Calculated lattice parameter c and mean nearest-neighbour distance for 13 crystals of space group Cm are given in the table. The calculations used HISS as implemented in the unnamed code.

| crystal | c (Å) | mean nearest-neighbour distance (Å) |
|---|---|---|
| AlGa2Cd3Bi3Te3 | 7.9165 | 2.7210 |
| Al2GaCd3Bi3Te3 | 7.9099 | 2.7172 |
| HgCdSe2 | 7.4885 | 2.6469 |
| ScZnCuSe3 | 5.7492 | 2.4641 |
| ZnInCuSe3 | 5.7503 | 2.4581 |
| ZnGaCuSe3 | 5.6500 | 2.3987 |
| ZnAlCuSe3 | 5.6428 | 2.3883 |
| La3YO6 | 6.6454 | 2.3365 |
| LaY3O6 | 6.5656 | 2.2570 |
| Ga2AsN | 5.8037 | 2.0736 |
| B4As3P | 5.7176 | 2.0043 |
| B2AsP | 5.6437 | 1.9762 |
| B4AsP3 | 5.5695 | 1.9591 |

The mean nearest-neighbour distance ranges from 1.9591 Å for B4AsP3 to 2.7210 Å for AlGa2Cd3Bi3Te3. The mean nearest-neighbour distance and the lattice parameter c broadly rise together. Crystals with a larger mean nearest-neighbour distance mostly also have a larger lattice parameter c. One departure from the trend: ScZnCuSe3 has a larger mean nearest-neighbour distance than La3YO6 (2.4641 Å versus 2.3365 Å), while its lattice parameter c is smaller (5.7492 Å versus 6.6454 Å). ZnGaCuSe3 and Ga2AsN form a further exception: ZnGaCuSe3 has the larger mean nearest-neighbour distance (2.3987 Å against 2.0736 Å), yet its lattice parameter c of 5.6500 Å is smaller than the 5.8037 Å of Ga2AsN. Going down the group in the series ZnAlCuSe3 2.3883 Å, ZnGaCuSe3 2.3987 Å, ZnInCuSe3 2.4581 Å, the mean nearest-neighbour distance increases at every step.

Some of the crystals considered exist only on paper, and calculations of this type do not indicate which of them can be made.